**Computed minimum direct gap and mean nearest-neighbour distance of crystals of space group R3m**

We run r2SCAN calculations in VASP on 9 crystals of space group R3m and collect their minimum direct gap and mean nearest-neighbour distance in the table below.

| crystal | minimum direct gap (eV) | mean nearest-neighbour distance (Å) |
|---|---|---|
| AlIn4As3P2 | 0.61 | 2.54 |
| ZnCd4Te4Se | 0.87 | 2.73 |
| CsGeI3 | 1.08 | 3.05 |
| Mg3Pb5SeS7 | 1.09 | 2.83 |
| K4PbTeC | 1.26 | 2.98 |
| Zn3Cd2Se4S | 1.32 | 2.45 |
| Al2In2AsP3 | 1.35 | 2.44 |
| BeCd3SeS3 | 1.97 | 2.31 |
| Lu2O3 | 3.16 | 2.17 |

If we compare any two crystals, the one with the larger minimum direct gap most often has the smaller mean nearest-neighbour distance. Compare K4PbTeC with AlIn4As3P2. With 1.26 eV against 0.61 eV, K4PbTeC has the larger minimum direct gap, yet its mean nearest-neighbour distance of 2.98 Å comes out larger than the 2.54 Å we find for AlIn4As3P2.